Here we collect 7 point defects in crystals that contain tungsten and their distance to the site's neighbours, density of states near the Fermi level, substitution energy and change in volume per atom. Every value was calculated with r2SCAN+SOC, using the unnamed plane-wave code.

| crystal | crystal structure | defect | mean distance to neighbours (Å) | DOS within 0.4 eV of the Fermi level (states/eV per atom) | substitution energy (eV) | change in volume (%) |
|---|---|---|---|---|---|---|
| WSi4C5 | R3m | Nb-doped, cell of 40 atoms | 2.143 | 0.195 | -1.0 | 0.69 |
| W2B | I4/mcm | Nb-doped, cell of 24 atoms | 2.781 | 0.484 | -0.5 | 0.68 |
| WN | WC type | H-doped, cell of 36 atoms | 2.182 | 0.447 | -0.1 | -0.41 |
| Ta15W | Pm-3m | Nb-doped, cell of 32 atoms | 2.878 | 1.231 | 0.0 | -0.02 |
| Ti3WC4 | R-3m | Hf-doped, cell of 32 atoms | 2.225 | 0.257 | 0.2 | 1.46 |
| W | bcc | Y-doped, cell of 32 atoms | 2.828 | 0.382 | 2.4 | 1.42 |
| WSi2 | I4/mmm | Nb-doped, cell of 48 atoms | 2.680 | 0.145 | 2.7 | 1.42 |

There is a rough trend that the change in volume per atom is smaller where the density of states near the Fermi level is higher. The trend breaks for Hf-doped Ti3WC4 and Nb-doped WSi2. Hf-doped Ti3WC4 has a density of states near the Fermi level of 0.257 states/eV per atom and Nb-doped WSi2 one of 0.145 states/eV per atom, yet the change in volume per atom is 1.46 % for Hf-doped Ti3WC4 and 1.42 % for Nb-doped WSi2, so larger for Hf-doped Ti3WC4. Of all crystals in the table, Hf-doped Ti3WC4 has the largest change in volume per atom (1.46 %) and H-doped WN the smallest change in volume per atom (-0.41 %).

The defects are neutral, and their energies are for atoms exchanged with the pure elements.